### Formation energy and density of crystals of space group Pmmm that contain silicon

All entries are calculated values: the formation energy and density of 9 crystals of space group Pmmm that contain silicon, computed with PBEsol using GPAW 26.7.0.

| crystal | formation energy (eV/atom) | density (g/cm³) |
|---|---|---|
| TaNbMo2Si4 | -0.2223 | 8.128 |
| HfTiV2Si4 | -0.4280 | 6.460 |
| Hf2TaNbSi4 | -0.4315 | 9.500 |
| Ti3MoSi4 | -0.5060 | 5.156 |
| ZrTi2TaSi4 | -0.5110 | 6.480 |
| Ti3TaSi4 | -0.5333 | 6.241 |
| Ti3VSi4 | -0.5452 | 4.609 |
| Ti3NbSi4 | -0.5642 | 4.985 |
| SiGeSn2O8 | -1.8550 | 6.153 |

Density and formation energy are positively correlated in this set: crystals whose density is higher mostly have a higher formation energy. The trend does not hold for Ti3TaSi4 and Ti3MoSi4. Although the density of Ti3TaSi4, 6.241 g/cm³, is higher than that of Ti3MoSi4, 5.156 g/cm³, the formation energy of Ti3TaSi4 (-0.5333 eV/atom) is lower than that of Ti3MoSi4 (-0.5060 eV/atom). Among these crystals, Hf2TaNbSi4 has the highest density (9.500 g/cm³) and Ti3VSi4 the lowest density (4.609 g/cm³).